For 11 crystals of space group P3m1, the minimum direct gap and mean nearest-neighbour distance given here were obtained from WC calculations carried out with ABINIT 10.8.3. The mean atomic mass listed in the table is not a result of the calculations but follows directly from the chemical formula.

| crystal | minimum direct gap (eV) | mean atomic mass (u) | mean nearest-neighbour distance (Å) |
|---|---|---|---|
| Al2SbAs | 0.28 | 63 | 2.5181 |
| InBN2 | 0.82 | 38 | 1.7049 |
| LiInTe2 | 0.91 | 94 | 2.8001 |
| AlGa2As2P | 0.96 | 58 | 2.4072 |
| LiAlTe2 | 1.18 | 72 | 2.7508 |
| CdZnS2 | 1.27 | 60 | 2.3721 |
| Si5Ge | 1.37 | 36 | 2.3569 |
| AlInP2 | 1.52 | 51 | 2.4125 |
| AlAgS2 | 1.85 | 50 | 2.4015 |
| ScBN2 | 1.99 | 21 | 1.6879 |
| GaBN2 | 3.31 | 27 | 1.6533 |

The mean atomic mass and the mean nearest-neighbour distance tend to rise together: where the mean atomic mass is higher, the mean nearest-neighbour distance is mostly larger too. This is not without exceptions. CdZnS2, whose mean atomic mass of 60 u is higher than that of AlInP2 (51 u), has a mean nearest-neighbour distance of 2.3721 Å, which is smaller than the 2.4125 Å of AlInP2. Of all the crystals in the table, LiInTe2 shows the largest mean nearest-neighbour distance (2.8001 Å) and GaBN2 the smallest (1.6533 Å).